Comparing elastic constant C33, basal-plane Drude plasma energy, transverse speed of sound and Poisson's ratio in crystals of space group P4/mmm that contain palladium

Here we have 9 crystals of space group P4/mmm that contain palladium, and for each one the table lists the elastic constant C33, basal-plane Drude plasma energy, transverse speed of sound and Poisson's ratio, all calculated with PBEsol in VASP.

\begin{tabular}{lrrrr}
\hline
crystal & C33 (GPa) & basal-plane Drude plasma energy (eV) & transverse speed of sound (km/s) & Poisson's ratio \\
\hline
AuPdSn4 & 107.1 & 6.68 & 1.0 & 0.449 \\
InAu2Pd & 182.3 & 6.84 & 1.4 & 0.408 \\
BaPd2Bi2 & 97.6 & 4.30 & 1.6 & 0.324 \\
In2Pd & 158.9 & 6.69 & 1.6 & 0.372 \\
HgPd & 169.1 & 5.87 & 1.6 & 0.381 \\
Y3Zn2Pd & 108.6 & 4.00 & 2.4 & 0.288 \\
FePd3 & 272.4 & 7.13 & 2.6 & 0.327 \\
FePd & 293.0 & 6.57 & 3.0 & 0.302 \\
PdRu & 373.5 & 7.80 & 3.2 & 0.298 \\
\hline
\end{tabular}

On the whole, elastic constant C33 and basal-plane Drude plasma energy go up together, in the sense that crystals whose elastic constant C33 is higher mostly have a higher basal-plane Drude plasma energy. Take HgPd and AuPdSn4, though. The elastic constant C33 of HgPd is higher, 169.1 GPa to 107.1 GPa, but its basal-plane Drude plasma energy, at 5.87 eV, is lower than the 6.68 eV of AuPdSn4. If you put FePd next to InAu2Pd, you see the tendency fail again. The elastic constant C33 of FePd is higher (293.0 GPa against 182.3 GPa), but its basal-plane Drude plasma energy (6.57 eV) is lower than that of InAu2Pd (6.84 eV). If we look down the basal-plane Drude plasma energy column, PdRu has the highest basal-plane Drude plasma energy, 7.80 eV, while Y3Zn2Pd has the lowest basal-plane Drude plasma energy, 4.00 eV.